### Values of defect formation energy, maximum shift of a host atom and outward shift of the neighbours for point defects in crystals that contain ruthenium

The table lists the defect formation energy, maximum shift of a host atom and outward shift of the neighbours of 12 point defects in crystals that contain ruthenium, calculated with SevenNet-0 in SevenNet 0.13.0.

| crystal | crystal structure | defect | defect formation energy (eV) | max. shift of a host atom (Å) | mean outward shift of neighbours (Å) |
|---|---|---|---|---|---|
| IrRu3O8 | C2/m | Ru vacancy (site 2 of 2), cell of 23 atoms | 3.3 | 0.269 | 0.216 |
| RuAs2 | Pnnm | As vacancy, cell of 23 atoms | 1.3 | 0.185 | 0.132 |
| NiRuSi4 | P4/mmm | Si-on-Ni antisite, cell of 24 atoms | 1.7 | 0.118 | 0.118 |
| RuOsAs4 | P2/m | As vacancy (next to 1 As, 1 Os and 2 Ru), cell of 23 atoms | 2.0 | 0.172 | 0.115 |
| HfIrRu2O8 | Pmmm | O vacancy (next to 2 Hf and 1 Ir), cell of 23 atoms | 4.0 | 0.152 | 0.069 |
| Pt4Ru | I4/mmm | Pt-on-Ru antisite, cell of 25 atoms | 0.2 | 0.143 | 0.049 |
| RhRu3 | P-6m2 | Ru-on-Rh antisite, cell of 36 atoms | -0.2 | 0.065 | -0.009 |
| Al4CuRu | R-3m | Cu vacancy, cell of 23 atoms | 0.9 | 0.016 | -0.014 |
| RuSi | P2_13 | Ru vacancy, cell of 31 atoms | -0.2 | 0.081 | -0.022 |
| RhRu | R-3m | Rh vacancy, cell of 31 atoms | 1.8 | 0.064 | -0.054 |
| ScRu | R-3m | Ru-on-Sc antisite, +2% biaxial strain in the (111) plane, cell of 32 atoms | 3.5 | 0.065 | -0.056 |
| ZrRu2 | P6_3/mmc | Ru vacancy (site 2 of 2), cell of 35 atoms | 1.9 | 0.093 | -0.093 |

The maximum shift of a host atom of the Ru vacancy in IrRu3O8, 0.269 Å, is the largest in the table, and that of the Cu vacancy in Al4CuRu, 0.016 Å, is the smallest. Where the maximum shift of a host atom is larger, the outward shift of the neighbours is mostly larger too. A counterexample is the Ru vacancy in ZrRu2, whose maximum shift of a host atom of 0.093 Å is larger than the 0.016 Å of the Cu vacancy in Al4CuRu, while its outward shift of the neighbours, -0.093 Å, is smaller than the -0.014 Å found for the Cu vacancy in Al4CuRu. The O vacancy in HfIrRu2O8 likewise departs from the trend. With a larger maximum shift of a host atom than the Si-on-Ni antisite in NiRuSi4 (0.152 Å against 0.118 Å), it has an outward shift of the neighbours that is smaller, 0.069 Å against 0.118 Å.

Energies are for neutral defects whose atoms are exchanged with the pure elements.